### Crystals of three elements: elastic constant C11, volume per atom and Debye temperature

Table entries give the elastic constant C11, volume per atom and Debye temperature for 7 crystals of three elements. These values come from PET-OMat-S calculations carried out in UPET.

| crystal | structure | C11 (GPa) | volume per atom (Å³) | elastic Debye temperature (K) |
|---|---|---|---|---|
| La3ScBr3 | Pm-3m | 70 | 34.44 | 197 |
| In4CuAu | P4/mmm | 82 | 23.25 | 189 |
| GdInN2 | R-3m | 262 | 14.26 | 370 |
| Al4CuPt3 | R3 | 254 | 14.59 | 320 |
| Al6CoCu2 | P-3m1 | 151 | 15.76 | 416 |
| TiTaCo6 | P4/mmm | 287 | 11.72 | 468 |
| LiAlS2 | P3m1 | 86 | 20.10 | 392 |

There is no exception: the sequence by volume per atom runs exactly counter to the sequence by elastic constant C11.